For this part of the report we calculated the mean nearest-neighbour distance and work function of 10 films that contain germanium using PBE in VASP 6.6.1, and the results are collected in the table.

```
crystal,crystal structure,film,mean nearest-neighbour distance (Å),work function (eV)
Ga2GeSn3(010),–,"8 Å, Ga at the surface",2.7752,4.0
Si2GeC(11-20),P3m1,5.3 Å,1.9949,5.1
NiPtGe2(010),Pmc2_1,12.1 Å,2.4224,4.7
Ni2SiGe(010),Pmn2_1,5.4 Å,2.3548,4.7
Fe2SiGe(100),P2_1,13.7 Å,2.3455,4.4
WSiGe(010),–,"8 Å, Ge at the surface",2.5936,4.3
NiPdGe(100),P4/nmm,9.1 Å,2.4119,4.6
LaPt2SiGe(100),P4/nmm,6.5 Å,2.6025,4.0
Ni2Pd2PtSi2Ge(010),–,"12 Å, Pt at the surface",2.3719,4.9
RuGeS(100),Pmn2_1,4.5 Å,2.3403,4.5
```

The 4 crystals that contain nickel have a mean work function of 4.7 eV, compared with 4.4 eV for the others. Crystals with a larger mean nearest-neighbour distance mostly have a smaller work function. One case that goes against this is NiPtGe2(010) compared with Fe2SiGe(100). With a mean nearest-neighbour distance of 2.4224 Å against 2.3455 Å, NiPtGe2(010) has the larger mean nearest-neighbour distance, but its work function of 4.7 eV is larger than the 4.4 eV of Fe2SiGe(100). The same thing happens with Ni2Pd2PtSi2Ge(010) and RuGeS(100). Even though Ni2Pd2PtSi2Ge(010) has the larger mean nearest-neighbour distance, at 2.3719 Å versus 2.3403 Å, its work function is larger: 4.9 eV for Ni2Pd2PtSi2Ge(010) and 4.5 eV for RuGeS(100).